Below are minimum direct gap and mean nearest-neighbour distance of 7 films that contain indium, calculated with LDA using VASP 6.6.1.

| crystal | crystal structure | film | minimum direct gap (eV) | mean nearest-neighbour distance (Å) |
|---|---|---|---|---|
| ScInN2(010) | C2/m | 6.4 Å | 0.29 | 2.11 |
| In3As2N(11-20) | P3m1 | 8.0 Å | 0.57 | 2.35 |
| InSb(110) | zinc blende | 11.4 Å | 0.59 | 2.79 |
| InAlSb2(11-20) | R3m | 11.1 Å | 0.73 | 2.68 |
| Al2Ga2In2SbAs5(11-20) | – | 8 Å, Sb at the surface | 1.28 | 2.46 |
| GaInBiAs(11-20) | P3m1 | 4.3 Å | 1.32 | 2.50 |
| InAlN2(110) | I-42d | 6.6 Å | 1.33 | 1.89 |

The minimum direct gap ranges from 0.29 eV for ScInN2(010) to 1.33 eV for InAlN2(110). I see no consistent link between the minimum direct gap and the mean nearest-neighbour distance in these data.

Similar minimum direct gap does not mean similar mean nearest-neighbour distance: GaInBiAs(11-20) and InAlN2(110) have 1.32 eV and 1.33 eV, but 2.50 Å and 1.89 Å. Mean minimum direct gap: 1.11 eV for the 3 crystals that contain aluminium, 0.69 eV for the others.